## Summary of maximum zone-centre phonon frequency without LO shift, minimum optical phonon frequency and band gap for crystals of space group Cm that contain arsenic

The table below lists the maximum zone-centre phonon frequency without LO shift, minimum optical phonon frequency and band gap of 9 crystals of space group Cm that contain arsenic, as calculated with r2SCAN in the unnamed plane-wave code. It should be kept in mind that the mean atomic mass follows from the composition and was not calculated.

| crystal | max. phonon at Γ, no LO shift (cm⁻¹) | min. optical phonon at Γ (cm⁻¹) | band gap (eV) | mean atomic mass (u) |
|---|---|---|---|---|
| Ga3BAs3N | 800.07 | 66.8 | 0.00 | 57.3 |
| AlGaIn2AsN3 | 651.95 | 57.2 | 0.00 | 55.4 |
| AlGaIn2Sb3As | 325.31 | 41.3 | 0.40 | 95.8 |
| Ga4SbAsP2 | 353.41 | 58.3 | 0.46 | 67.2 |
| AlIn2SbAs2 | 340.86 | 49.3 | 0.49 | 88.0 |
| AlGa3Sb2As2 | 354.57 | 53.5 | 0.58 | 78.7 |
| AlInBAs3 | 595.58 | 71.7 | 0.64 | 62.9 |
| B4SbAsP2 | 768.16 | 141.6 | 0.75 | 37.7 |
| Tl3AsSe2S | 342.07 | 18.3 | 0.98 | 125.4 |

Within this set of crystals, the mean atomic mass shows no evident dependence on the band gap. The 5 crystals that contain gallium have a mean band gap of 0.29 eV, compared with 0.71 eV for the remaining crystals.